Below are density and mean nearest-neighbour distance for 6 crystals that contain mercury. The values come from revPBE+D3(BJ) calculations run in Quantum ESPRESSO 7.5.

```
crystal    structure  density (g/cm³)  mean nearest-neighbour distance (Å)
MgHgS2           R3m            5.074                                 2.46
BeHgS2           R3m            6.060                                 2.17
Hg2SeS          P3m1            7.757                                 2.58
HgTe     zinc blende            7.827                                 2.83
Hg2TeSe        P-4m2            7.905                                 2.72
HgSe     zinc blende            7.963                                 2.67
```

The density ranges from 5.074 g/cm³ for MgHgS2 to 7.963 g/cm³ for HgSe. Density and mean nearest-neighbour distance tend to rise together. A higher density usually comes with a larger mean nearest-neighbour distance. HgSe and HgTe go against this. HgSe has the higher density (7.963 g/cm³ against 7.827 g/cm³), yet its mean nearest-neighbour distance is smaller: 2.67 Å against 2.83 Å. Of the crystals listed, 3 contain sulfur. For them the density averages 6.297 g/cm³. The remaining crystals average 7.898 g/cm³.